Computed values for point defects in crystals that contain selenium: maximum gap near the Fermi level and maximum shift of a host atom

For 16 point defects in crystals that contain selenium, we collect here the maximum gap near the Fermi level and maximum shift of a host atom as calculated with r2SCAN using VASP 6.6.1.

```
crystal      crystal structure                                             defect  max. gap near the Fermi level (eV)  max. shift of a host atom (Å)
Zn4Te3Se                  Amm2                Te-on-Se antisite, cell of 32 atoms                               1.409                          0.152
Zn2SeS                     R3m   Se-on-S antisite (site 2 of 2), cell of 32 atoms                               2.023                          0.104
GeAsSe                       –                As vacancy, sheet, cell of 23 atoms                               0.935                          0.855
BiSb3Te2Se4                  –  Sb vacancy (site 1 of 3), sheet, cell of 19 atoms                               0.733                          0.491
MgPb2Se2S                P-3m1                   H interstitial, cell of 25 atoms                               0.666                          0.253
AlGaAg2Se4                 I-4                Ag-on-Ga antisite, cell of 32 atoms                               1.210                          0.178
Cd5SeS4                    R3m   Se-on-S antisite (site 2 of 4), cell of 30 atoms                               1.199                          0.087
Rb2Li2SeS               P2_1/m                  Se interstitial, cell of 25 atoms                               3.024                          1.237
Ga4TeSeS2                    –         Ga-on-Te antisite, sheet, cell of 32 atoms                               0.730                          0.525
Zn3Te2Se                  P3m1                Te-on-Se antisite, cell of 24 atoms                               1.303                          0.160
ZrSnSe2S2                  P-4         Sn vacancy (next to 4 S), cell of 23 atoms                               0.994                          1.235
GeSnTeSe                   R3m                       Ge vacancy, cell of 27 atoms                               0.697                          0.126
Zn3SeS2                   P3m1                   S interstitial, cell of 25 atoms                               1.687                          1.369
Cd6SeS5                     Cm                   S interstitial, cell of 25 atoms                               1.181                          1.206
Na2SeO4                   Fddd                Se-on-Na antisite, cell of 28 atoms                               1.232                          0.433
Cd2TeSe                  P-4m2                  Cd interstitial, cell of 33 atoms                               0.665                          0.126
```

Among these crystals, the Se interstitial in Rb2Li2SeS has the largest maximum gap near the Fermi level at 3.024 eV, while the Cd interstitial in Cd2TeSe has the smallest at 0.665 eV. Within this table, the maximum gap near the Fermi level and the maximum shift of a host atom show no clear relation to each other. The maximum gap near the Fermi level of the Se-on-S antisite in Cd5SeS4, 1.199 eV, is close to that of the S interstitial in Cd6SeS5, 1.181 eV. Their maximum shift of a host atom values, however, are clearly apart (0.087 Å for the Se-on-S antisite in Cd5SeS4 and 1.206 Å for the S interstitial in Cd6SeS5).